**Calculated change in volume per atom, substitution energy and distance to the site's neighbours for a set of point defects in crystals that contain oxygen**

The table lists the change in volume per atom, substitution energy and distance to the site's neighbours of 10 point defects in crystals that contain oxygen, calculated at the PET-OMat-S level with UPET.

```
crystal    crystal structure                      defect  change in volume (%)  substitution energy (eV)  mean distance to neighbours (Å)
SrHfO3                I4/mcm  Ba-doped, cell of 40 atoms                  0.89                       0.3                           2.8463
SiGe3O8                 P2/m  Al-doped, cell of 48 atoms                  1.05                       0.3                           1.9139
TiO2                    Pnma  Er-doped, cell of 24 atoms                  2.17                       0.9                           2.1525
SiO2                    P2_1  Al-doped, cell of 36 atoms                  1.09                       1.7                           1.7478
Li2O            antifluorite  Na-doped, cell of 24 atoms                  5.47                       1.8                           2.1460
In2Ge2O7                C2/m  Sb-doped, cell of 33 atoms                  2.34                       1.8                           1.9288
HfO2                  Pca2_1  Ti-doped, cell of 24 atoms                 -0.87                       2.0                           2.1120
Si3GeO8                   C2  Al-doped, cell of 24 atoms                  4.99                       2.3                           1.7447
Ba2NaOsO6              Fm-3m  Cs-doped, cell of 40 atoms                  1.37                       3.1                           3.0791
InGaZnO4                 R3m  Hg-doped, cell of 28 atoms                  3.63                       5.4                           2.1802
```

Within this table, no clear relation between the distance to the site's neighbours and the substitution energy is apparent. The distance to the site's neighbours of Na-doped Li2O (2.1460 Å) is close to that of Hg-doped InGaZnO4 (2.1802 Å), whereas their substitution energy values, 1.8 eV and 5.4 eV, are distinctly different.

All defects are neutral, and their energies refer to the exchange of atoms with the pure elements.